Scope: 6 crystals of space group Pm. Quantities: volume per atom and density. Method: PBEsol, run in GPAW. The column for mean atomic mass follows directly from each formula and involves no calculation of the crystal.

```
crystal,volume per atom (Å³),mean atomic mass (u),density (g/cm³)
FeCo4W3P4,11.638,80.58,11.50
MgGeO2,13.774,32.23,3.89
Ni3CuAg2Sn2,14.462,86.60,9.94
TaGe,17.438,126.79,12.07
InAg9AuBi,18.027,124.30,11.45
Ga4Tl4TeSe2S5,24.481,96.39,6.54
```

The volume per atom is largest for Ga4Tl4TeSe2S5, at 24.481 Å³, and smallest for FeCo4W3P4, at 11.638 Å³. As a rule, the volume per atom is larger for the crystals whose mean atomic mass is higher. Compare TaGe and Ga4Tl4TeSe2S5. The mean atomic mass is 126.79 u for TaGe and 96.39 u for Ga4Tl4TeSe2S5, and the volume per atom is 17.438 Å³ for TaGe and 24.481 Å³ for Ga4Tl4TeSe2S5. The crystal with the higher mean atomic mass thus has the smaller volume per atom, against the tendency.